The following 13 crystals that contain zinc are shown with minimum direct gaps. The calculations used r2SCAN and were run in GPAW. The mean atomic mass was not calculated with the other values. It is taken from the formula.

```
crystal     structure  minimum direct gap (eV)  mean atomic mass (u)
Li2ZnSiS4         I-4                      3.9                    29
MgZr2ZnO6          Cm                      3.3                    37
V2Zn3O8          Cmce                      3.1                    33
Mg2Zn2SeS3       P3m1                      2.5                    44
ZnGaPS            R3m                      2.3                    50
MgZn7Se2S6       P3m1                      2.2                    52
Mg2Zn3O5         Imm2                      2.0                    32
ZnPbS2           P3m1                      1.8                    84
ZnPbTeSe         P3m1                      1.4                   120
K4ZnAs2        C222_1                      1.3                    53
ZnCd2Se2S          Cm                      1.3                    80
Zn4TeSe3         P3m1                      1.0                    78
ZnHgSe2         P-4m2                      0.4                   106
```

The minimum direct gap ranges from 0.4 eV for ZnHgSe2 to 3.9 eV for Li2ZnSiS4. In general, the higher the mean atomic mass, the smaller the minimum direct gap.

One exception is Mg2Zn2SeS3 against Mg2Zn3O5. Mg2Zn2SeS3 has the higher mean atomic mass (44 u against 32 u), but its minimum direct gap is larger: 2.5 eV against 2.0 eV. Of these crystals, 6 contain selenium. Their mean minimum direct gap is 1.5 eV, against 2.5 eV for the others.